We start from a table of 7 crystals that contain arsenic. The columns give the effective hole mass, mean nearest-neighbour distance and density, which were obtained from GFN1-xTB calculations run in tblite.

| crystal | hole mass (mₑ) | mean nearest-neighbour distance (Å) | density (g/cm³) |
|---|---|---|---|
| B3As2N (Cmc2_1) | 0.549 | 1.75 | 5.24 |
| B8AsP3N4 (R3m) | 0.300 | 1.70 | 3.51 |
| B3As2N (Imm2) | 0.264 | 1.76 | 5.16 |
| B12Bi2SbAs3P6 (Pm) | 0.246 | 2.04 | 5.47 |
| B12BiSb2As3P6 (Pm) | 0.231 | 2.03 | 5.10 |
| B4AsP3 (P-43m) | 0.224 | 1.99 | 3.58 |
| BAs (zinc blende) | 0.203 | 2.04 | 5.45 |

As a rule, a larger effective hole mass tends to come with a smaller mean nearest-neighbour distance in this table, though not in every case. Compare B12Bi2SbAs3P6 and B4AsP3. B12Bi2SbAs3P6 has the larger effective hole mass, 0.246 mₑ against 0.224 mₑ. But its mean nearest-neighbour distance, 2.04 Å, is larger than the 1.99 Å of B4AsP3. Reading down the effective hole mass column, B3As2N (Cmc2_1) has the largest value at 0.549 mₑ, and BAs has the smallest at 0.203 mₑ.